## Calculated effective hole mass and band gap of crystals that contain sodium

Calculations with PBE in Quantum ESPRESSO gave effective hole mass and band gap for 10 crystals that contain sodium. The results are listed below. The structures used here come from a relaxation with PBEsol. That step came first. No calculation is needed for the mean atomic mass. The formula gives it.

| crystal | hole mass (mₑ) | mean atomic mass (u) | band gap (eV) |
|---|---|---|---|
| NaLiAl2O4 (C222_1) | 2.70 | 18.49 | 4.2 |
| NaLiS2 (P3m1) | 1.35 | 23.51 | 1.2 |
| NaLiAl2S4 (C222_1) | 1.12 | 26.52 | 3.5 |
| Na4IBr3O12 (R3) | 4.25 | 32.53 | 4.2 |
| Na2IBrO6 (P2_1) | 2.49 | 34.88 | 3.9 |
| Na3PSe2S2 (P2_1) | 0.85 | 40.25 | 1.5 |
| NaLiSe2 (P6_3/mmc) | 0.66 | 46.97 | 0.4 |
| NaLiAl2Se4 (C222_1) | 0.88 | 49.97 | 2.6 |
| RbNaLi2Se4 (P-6m2) | 0.85 | 54.78 | 0.7 |
| NaAg3I4 (P-43m) | 0.54 | 106.78 | 1.8 |

- A larger effective hole mass mostly goes with a lower mean atomic mass.
- Compare Na4IBr3O12 and NaLiS2. For Na4IBr3O12, the effective hole mass is 4.25 mₑ, for NaLiS2 it is 1.35 mₑ. So the effective hole mass of Na4IBr3O12 is larger. But the mean atomic mass of Na4IBr3O12, 32.53 u, is higher than that of NaLiS2, 23.51 u.
- The crystals that contain oxygen number 3. Their effective hole mass is 3.15 mₑ on average, against 0.89 mₑ for the others.
- The series NaLiAl2O4 2.70 mₑ, NaLiAl2S4 1.12 mₑ, NaLiAl2Se4 0.88 mₑ replaces one element by the next one down its group. The effective hole mass decreases at each step.